## Table of ionisation energy and minimum direct gap for films that contain arsenic

The table lists the ionisation energy and minimum direct gap of 7 films that contain arsenic. All values were calculated with PBE in GPAW.

```
crystal         crystal structure    film  ionisation energy (eV)  minimum direct gap (eV)
GaIn4As5(010)                Imm2  10.8 Å                    4.87                    0.574
AgBiAsI(11-20)               P3m1   4.3 Å                    4.92                    1.292
B2AsN(010)                     Cm   8.4 Å                    4.93                    0.899
MgSnAs2(110)                I-42d   8.7 Å                    5.15                    1.039
Mg2AsI(11-20)                 R3m   4.4 Å                    5.23                    2.148
Ga2SbAs(11-20)               P3m1   4.2 Å                    5.27                    1.541
GaInAs2(11-20)               P3m1   4.2 Å                    5.42                    1.766
```

In the table, the ionisation energy ranges from 4.87 eV for GaIn4As5(010) to 5.42 eV for GaInAs2(11-20). So GaInAs2(11-20) has the highest ionisation energy and GaIn4As5(010) the lowest ionisation energy. The minimum direct gap and the ionisation energy tend to rise together. A crystal with a larger minimum direct gap usually has a higher ionisation energy too. AgBiAsI(11-20) does not fit the trend when compared with B2AsN(010). It has the larger minimum direct gap of the two (1.292 eV and 0.899 eV). However, its ionisation energy is lower (4.92 eV and 4.93 eV).